### Maximum atomic spin moment, maximum gap near the Fermi level and defect formation energy for a set of point defects in crystals that contain niobium

The maximum atomic spin moment, maximum gap near the Fermi level and defect formation energy were calculated for 8 point defects in crystals that contain niobium. The method is PBE. The program is CP2K 2026.2.

```
crystal        crystal structure                                      defect  max. spin moment of an atom (μB)  max. gap near the Fermi level (eV)  defect formation energy (eV)
LiNbO3                       R-3           Nb interstitial, cell of 41 atoms                             0.295                               1.867                          2.37
YNbO4                       P2_1           Cu interstitial, cell of 25 atoms                             0.409                               1.656                          3.39
Y2TaNbO8                      P2           Ta interstitial, cell of 25 atoms                             0.601                               2.276                          4.12
K2TaNbO6                   Fm-3m            O interstitial, cell of 31 atoms                             1.442                               1.150                          4.46
Li2TaNbO6                     R3  Li vacancy (site 1 of 2), cell of 39 atoms                             0.079                               4.091                          5.53
TaNbO5                    P2_1/m   O vacancy (site 4 of 4), cell of 27 atoms                             0.000                               1.769                          5.59
Lu2TaNbSi4O16              P-4m2  Si vacancy (site 1 of 3), cell of 23 atoms                             1.010                               2.449                         10.00
Na2TaNbO6                    R-3         Na-on-Nb antisite, cell of 40 atoms                             0.440                               1.994                         12.84
```

The maximum gap near the Fermi level varies without a clear pattern as the maximum atomic spin moment changes.

The defects are neutral. Their energies are for atoms exchanged with the pure elements.